We ran PBE in VASP on 8 crystals of space group P3m1. What came out is the basal-plane Drude plasma energy and mean nearest-neighbour distance you see in the table.

\begin{tabular}{lrr}
\hline
crystal & basal-plane Drude plasma energy (eV) & mean nearest-neighbour distance (Å) \\
\hline
Ga3AsN2 & 3.1 & 2.0513 \\
In3AsN2 & 2.5 & 2.2636 \\
HfTaCN & 3.0 & 2.2723 \\
CoCu & 6.7 & 2.4680 \\
AlNiCu & 5.3 & 2.4900 \\
InCo2Cu & 5.6 & 2.5473 \\
GaCu & 8.1 & 2.6035 \\
CoPdPt & 7.1 & 2.6199 \\
\hline
\end{tabular}

Which crystal has the highest basal-plane Drude plasma energy? That's GaCu, at 8.1 eV. The lowest belongs to In3AsN2, at 2.5 eV. Put the mean nearest-neighbour distance next to the basal-plane Drude plasma energy. Mostly, when one goes up, so does the other. The trend isn't perfect. Compare In3AsN2 with Ga3AsN2. Mean nearest-neighbour distance: 2.2636 Å and 2.0513 Å. Basal-plane Drude plasma energy: 2.5 eV and 3.1 eV. So In3AsN2 has the larger mean nearest-neighbour distance, but its basal-plane Drude plasma energy is lower. Now group them. Crystals that contain nitrogen: 3 of them, mean basal-plane Drude plasma energy 2.9 eV. All the others: mean basal-plane Drude plasma energy 6.6 eV.